The density of states near the Fermi level and work function of 7 films with (110) faces that contain iridium were calculated with PBE, using CP2K 2026.2, and are given in the table. Before these runs, each structure was relaxed with PBEsol.

| crystal | crystal structure | film | DOS within 0.2 eV of the Fermi level (states/eV per atom) | work function (eV) |
|---|---|---|---|---|
| AlIr(110) | CsCl type | 4.2 Å | 0.7 | 5.2 |
| Al5Ni2IrRu2(110) | P4mm | 6.3 Å | 0.6 | 4.9 |
| Al2CuIr(110) | – | 8 Å, Al at the surface | 0.4 | 4.9 |
| Li2GaIr(110) | F-43m | 6.3 Å | 0.2 | 3.8 |
| Al3CoPtIr(110) | P4mm | 6.1 Å | 0.7 | 5.0 |
| LaIrP(110) | I4_1md | 4.4 Å | 0.5 | 3.0 |
| CuIr(110) | P4/mmm | 15.0 Å | 1.6 | 5.2 |

Density of states near the Fermi level tends to be higher where work function is larger. One exception: the work function of Al2CuIr(110) is larger than that of LaIrP(110), 4.9 eV against 3.0 eV, yet its density of states near the Fermi level, 0.4 states/eV per atom, is lower than 0.5 states/eV per atom. Of all entries, CuIr(110) has the highest density of states near the Fermi level, 1.6 states/eV per atom, and Li2GaIr(110) the lowest density of states near the Fermi level, 0.2 states/eV per atom.